**Computed volume per atom, bulk modulus and Young's modulus in a set of crystals of two elements**

Listed here are 10 crystals of two elements together with their volume per atom, bulk modulus and Young's modulus. The values were computed with PET-OMat-S in UPET.

\begin{tabular}{lrrrr}
\hline
crystal & structure & volume per atom (Å³) & bulk modulus (GPa) & Young's modulus (GPa) \\
\hline
Si3Sn & Cmcm & 23.7 & 69.1 & 109.18 \\
Al2Cu & P4/mmm & 16.3 & 89.0 & 121.54 \\
Hf5S4 & I4/m & 19.4 & 102.0 & 139.97 \\
Fe5Ni & Cmmm & 11.5 & 146.4 & 175.94 \\
TaFe3 & Fm-3m & 12.9 & 176.5 & 184.71 \\
HfP & rock salt & 17.9 & 139.1 & 189.07 \\
Co6Cu & P-3m1 & 11.0 & 164.9 & 213.47 \\
TaMo2 & CdI2 type & 16.5 & 231.6 & 232.47 \\
Pd3Ir2 & Immm & 14.9 & 220.0 & 232.57 \\
Co4B3 & C2/c & 8.3 & 260.3 & 257.28 \\
\hline
\end{tabular}

- Among these crystals the bulk modulus is highest for Co4B3 (260.3 GPa) and lowest for Si3Sn (69.1 GPa).
- In general, the Young's modulus is higher where the bulk modulus is higher.
- One departure from this concerns Fe5Ni and HfP. Although the bulk modulus of Fe5Ni is higher, at 146.4 GPa against 139.1 GPa, its Young's modulus is lower, at 175.94 GPa against 189.07 GPa.